For 14 crystals that contain fluorine, the table gives density and volume per atom. Everything in it was computed with PET-OMAD-S+D3(BJ) in UPET. The mean atomic mass is taken from the formula, not from any of the calculations.

```
crystal         structure  mean atomic mass (u)  density (g/cm³)  volume per atom (Å³)
BaBrF              P4/nmm                  78.7             5.50                 23.75
CaBiS2F            P4/nmm                  66.4             5.47                 20.18
BaClF              P4/nmm                  63.9             4.84                 21.95
CsCdF3   cubic perovskite                  60.5             5.77                 17.39
LaOF               P4/nmm                  58.0             5.88                 16.36
PbF4                 C2/c                  56.6             7.38                 12.74
SnF4               I4/mmm                  38.9             4.92                 13.14
SrHF         half-Heusler                  35.9             3.84                 15.53
NaSbF6              Fm-3m                  32.3             2.94                 18.24
LiAsF6                R-3                  24.5             3.52                 11.56
ClF3               Cmc2_1                  23.1             2.47                 15.55
BeF2                 Ibam                  15.7             2.35                 11.10
NaLi4F5            I4/mmm                  14.6             2.74                  8.83
H3CF               P2_1/c                   6.8             1.25                  9.03
```

Broadly, the crystals with a higher density are the ones with a higher mean atomic mass, though there are exceptions. PbF4 doesn't fit that tendency. Its density is higher than that of CaBiS2F (7.38 g/cm³ against 5.47 g/cm³), yet its mean atomic mass is lower (56.6 u against 66.4 u). CaBiS2F has the heavier atoms but is still the less dense of the two, because they take up more room: 20.18 Å³ per atom against 12.74 Å³ for PbF4. Density is mean atomic mass over volume per atom, so that accounts for it fully. Likewise for LaOF and BaBrF, the density is higher for LaOF (5.88 g/cm³, compared with 5.50 g/cm³ for BaBrF), and still the mean atomic mass of LaOF is lower (58.0 u, compared with 78.7 u). Why is BaBrF less dense when its atoms are heavier? They take up more room, 23.75 Å³ per atom versus 16.36 Å³ for LaOF, and with density being mean atomic mass divided by volume per atom, that's the whole story. The highest density here belongs to PbF4, at 7.38 g/cm³. The lowest density belongs to H3CF, at 1.25 g/cm³.